**Computed density of states near the Fermi level and surface energy for films with (001) faces**

Using PBEsol in FLEUR, we calculated the density of states near the Fermi level and surface energy of 7 films with (001) faces, and the results are collected in the table below.

| crystal | crystal structure | film | DOS within 0.2 eV of the Fermi level (states/eV per atom) | surface energy (J/m²) |
|---|---|---|---|---|
| Y(001) | fcc | 12.4 Å | 1.9 | 1.070 |
| NiGe(001) | Pnma | 11.5 Å | 0.5 | 1.687 |
| Zr2AlN3(001) | I4/mmm | 6.7 Å | 0.3 | 1.886 |
| Pt(001) | fcc | 7.8 Å | 1.7 | 2.205 |
| Zr2N(001) | rutile | 8.2 Å | 0.9 | 2.464 |
| TaNi2(001) | I4/mmm | 15.6 Å | 0.6 | 2.771 |
| Ir(001) | fcc | 15.3 Å | 1.1 | 3.250 |

Plotting the density of states near the Fermi level against the surface energy for these crystals would give a scatter with no clear trend. Of all the crystals here, Y(001) has the highest density of states near the Fermi level, at 1.9 states/eV per atom, and Zr2AlN3(001) the lowest density of states near the Fermi level, at 0.3 states/eV per atom.